Band gap on the k-point mesh and maximum atomic spin moment across crystals of space group C2

I ran r2SCAN calculations in VASP for 8 crystals of space group C2. The table gives their band gap on the k-point mesh and maximum atomic spin moment. The geometries come from an earlier relaxation with PBE+U. That is not the method behind the values here. Zero stands for any gap under 0.1 eV. Mean atomic mass needs no calculation here. The formula alone gives it. One limit applies to the whole list. The calculations do not show whether the crystals can be made, and some are only on paper.

```
crystal       gap on the k-point mesh (eV)  max. spin moment of an atom (μB)  mean atomic mass (u)
Li5Ni5Cu2O12                           0.0                              1.52                    27
SrCrAlO4                               0.3                              2.82                    33
BaCrAlO4                               0.3                              2.85                    40
Li3Mn2Ni5O12                           0.3                              2.96                    28
NaMgCoF6                               1.0                              3.24                    24
Ca4Cr6ReO16                            0.6                              3.56                    34
Li6Mn5O12                              0.5                              3.58                    22
SrMnFeF7                               0.9                              4.55                    33
```

The maximum atomic spin moment of SrMnFeF7 is the largest here, 4.55 μB. The maximum atomic spin moment of Li5Ni5Cu2O12 is the smallest, 1.52 μB. Crystals with a larger maximum atomic spin moment mostly have a larger band gap on the k-point mesh as well. It is a tendency, not a strict rule. Against this, Li6Mn5O12 has a larger maximum atomic spin moment than NaMgCoF6 (3.58 μB against 3.24 μB). Its band gap on the k-point mesh, 0.5 eV, is smaller than that of NaMgCoF6, 1.0 eV. The 3 crystals that contain manganese have a mean maximum atomic spin moment of 3.70 μB. The others average 2.80 μB.